## Computed band gap, effective electron mass and effective hole mass for crystals that contain silicon

This table brings together 6 crystals that contain silicon and their band gap, effective electron mass and effective hole mass. The numbers come from LAK calculations run in VASP. The crystal structures had been relaxed beforehand with HSE06.

| crystal | structure | band gap (eV) | electron mass (mₑ) | hole mass (mₑ) |
|---|---|---|---|---|
| Cd4SiSnO8 | P2/m | 1.466 | 0.214 | 5.859 |
| HfCd4SiO8 | P2/m | 1.940 | 0.259 | 2.670 |
| MgSiP2 | I-42d | 1.996 | 0.367 | 0.406 |
| Si2N2O | Cmc2_1 | 5.591 | 0.481 | 2.361 |
| Si5SnN8 | Pm | 3.989 | 0.519 | 1.229 |
| SiO2 | I-42d | 6.013 | 0.563 | 2.681 |

Looking down the effective electron mass column, the largest value belongs to SiO2 (0.563 mₑ) and the smallest to Cd4SiSnO8 (0.214 mₑ). As a rule of thumb, the effective electron mass tends to be larger where the band gap is larger. There are exceptions. Si2N2O goes against this: its band gap is larger than that of Si5SnN8 (5.591 eV against 3.989 eV), yet its effective electron mass is smaller (0.481 mₑ against 0.519 mₑ).